Values of Fermi velocity, mean nearest-neighbour distance and density for a set of elemental crystals

For 7 elemental crystals, I calculated the Fermi velocity, mean nearest-neighbour distance and density with revPBE in GPAW, and the results are in the table below.

```json
[
  {"crystal": "Sc", "structure": "hcp", "mean Fermi velocity (×10⁵ m/s)": 2.222, "mean nearest-neighbour distance (Å)": 3.249, "density (g/cm³)": 2.953},
  {"crystal": "Mn", "structure": "fcc", "mean Fermi velocity (×10⁵ m/s)": 3.935, "mean nearest-neighbour distance (Å)": 2.495, "density (g/cm³)": 8.310},
  {"crystal": "Nb", "structure": "fcc", "mean Fermi velocity (×10⁵ m/s)": 4.917, "mean nearest-neighbour distance (Å)": 2.991, "density (g/cm³)": 8.157},
  {"crystal": "Al", "structure": "P6_3/mmc", "mean Fermi velocity (×10⁵ m/s)": 13.005, "mean nearest-neighbour distance (Å)": 2.864, "density (g/cm³)": 2.663},
  {"crystal": "Sb", "structure": "fcc", "mean Fermi velocity (×10⁵ m/s)": 13.297, "mean nearest-neighbour distance (Å)": 3.400, "density (g/cm³)": 7.273},
  {"crystal": "Au", "structure": "bcc", "mean Fermi velocity (×10⁵ m/s)": 13.582, "mean nearest-neighbour distance (Å)": 2.895, "density (g/cm³)": 17.518},
  {"crystal": "Al", "structure": "bcc", "mean Fermi velocity (×10⁵ m/s)": 15.853, "mean nearest-neighbour distance (Å)": 2.814, "density (g/cm³)": 2.611}
]
```

Between the Fermi velocity and the density there is no clear connection in these results. In terms of Fermi velocity, the range runs from 2.222 ×10⁵ m/s for Sc up to 15.853 ×10⁵ m/s for Al (bcc).